Values for lattice parameter a, density of states near the Fermi level and band gap of 7 crystals of space group Pmm2 come from PBEsol calculations run in the unnamed code. The mean atomic mass column is taken from the formula, not calculated.

\begin{tabular}{lrrrr}
\hline
crystal & a (Å) & mean atomic mass (u) & DOS within 0.2 eV of the Fermi level (states/eV per atom) & band gap (eV) \\
\hline
Ti3NbSi4 & 2.871 & 43.6 & 0.49 & 0.00 \\
Ti3MoSi4 & 2.975 & 44.0 & 0.51 & 0.00 \\
Ti3TaSi4 & 2.870 & 54.6 & 0.46 & 0.00 \\
Ti3WSi4 & 2.954 & 55.0 & 0.50 & 0.00 \\
TiTaV2Si4 & 2.910 & 55.4 & 0.51 & 0.00 \\
TiTaMo2Si4 & 2.976 & 66.6 & 0.42 & 0.00 \\
BaPbNCl & 3.791 & 98.5 & 0.27 & 0.00 \\
\hline
\end{tabular}

BaPbNCl tops the table in lattice parameter a with 3.791 Å, while Ti3TaSi4 sits at the bottom with 2.870 Å. Crystals with a higher mean atomic mass mostly have a larger lattice parameter a too. TiTaV2Si4 and Ti3MoSi4 go against this: TiTaV2Si4 has the higher mean atomic mass (55.4 u vs 44.0 u), yet its lattice parameter a is smaller (2.910 Å vs 2.975 Å). The band gaps here are from PBEsol, which typically gives values smaller than measured.